In the table below are the mean nearest-neighbour distance and Drude plasma energy of 9 elemental crystals. These values were not taken from elsewhere but calculated by us with RPBE in SIESTA 5.4.2.

| crystal | structure | mean nearest-neighbour distance (Å) | Drude plasma energy (eV) |
|---|---|---|---|
| Mg | hcp | 3.1944 | 7.577 |
| Ca | fcc | 3.9120 | 4.812 |
| Al | fcc | 2.8495 | 12.468 |
| K | hcp | 4.5197 | 4.618 |
| Ba | bcc | 4.2385 | 2.974 |
| Ir | fcc | 2.7504 | 10.287 |
| Na | bcc | 3.6869 | 6.049 |
| Ba | fcc | 4.3176 | 3.314 |
| K | bcc | 4.4446 | 4.620 |

- The largest mean nearest-neighbour distance in the table belongs to K (hcp) (4.5197 Å), and the smallest to Ir (2.7504 Å).
- On the whole, crystals with a larger mean nearest-neighbour distance tend to have a lower Drude plasma energy, although the trend is not without exceptions.
- This tendency does not hold everywhere. K (hcp) has a larger mean nearest-neighbour distance than Ba (bcc) (4.5197 Å against 4.2385 Å), yet its Drude plasma energy of 4.618 eV is higher than the 2.974 eV of Ba (bcc).